This entry records the mean nearest-neighbour distance and surface energy of 18 films that contain magnesium. The values came from SevenNet-0 calculations run in SevenNet.

| crystal | crystal structure | film | mean nearest-neighbour distance (Å) | surface energy (J/m²) |
|---|---|---|---|---|
| Mg2SiSnN4(100) | I-4 | 7.1 Å | 1.8598 | 2.50 |
| MgZn4O5(100) | C2/m | 4.3 Å | 1.9039 | 1.55 |
| MgO(110) | rock salt | 6.0 Å | 2.0085 | 2.14 |
| Mg2SbN3(100) | Cmc2_1 | 5.1 Å | 2.0097 | 1.22 |
| Mg2SnO4(100) | Pbam | 13.0 Å | 2.0250 | 1.42 |
| Mg3ZnO4(11-20) | R-3m | 7.5 Å | 2.0534 | 2.00 |
| Mg3Zn2O5(100) | C2/m | 17.5 Å | 2.0566 | 2.22 |
| Mg4ZnO5(010) | Immm | 8.4 Å | 2.1123 | 0.81 |
| MgCdTeS(11-20) | P3m1 | 6.5 Å | 2.5171 | 0.26 |
| MgHgSe2(11-20) | R3m | 6.4 Å | 2.5754 | 0.32 |
| MgHgTeSe(11-20) | R3m | 8.9 Å | 2.6664 | 0.20 |
| MgCd2Te3(11-20) | P3m1 | 4.6 Å | 2.7706 | 0.17 |
| Li2Mg3Au(10-10) | P-3m1 | 8.0 Å | 2.8070 | 0.61 |
| Mg3Pd(111) | Cu3Au type | 9.6 Å | 2.8277 | 0.67 |
| Mg2Pb(110) | antifluorite | 19.6 Å | 2.9784 | 0.46 |
| YMgTl(10-10) | P-62m | 19.4 Å | 3.0201 | 0.81 |
| Mg2Cd(001) | Cmcm | 12.6 Å | 3.0516 | 0.49 |
| YMg(110) | CsCl type | 13.4 Å | 3.2626 | 0.63 |

- The table showed a tendency for the surface energy to be lower in crystals whose mean nearest-neighbour distance was larger.
- One case ran the other way: YMgTl(10-10), with the larger mean nearest-neighbour distance (3.0201 Å against 2.5171 Å for MgCdTeS(11-20)), had a surface energy of 0.81 J/m², higher than the 0.26 J/m² of MgCdTeS(11-20).
- The comparison of YMg(110) with MgHgTeSe(11-20) likewise gave an exception. With 3.2626 Å, YMg(110) had the larger mean nearest-neighbour distance (2.6664 Å for MgHgTeSe(11-20)), but its surface energy (0.63 J/m²) was higher than that of MgHgTeSe(11-20) (0.20 J/m²).
- The mean surface energy was 1.69 J/m² among the 6 crystals that contain oxygen and 0.70 J/m² among the rest.
- The surface energy was highest for Mg2SiSnN4(100) (2.50 J/m²) and lowest for MgCd2Te3(11-20) (0.17 J/m²).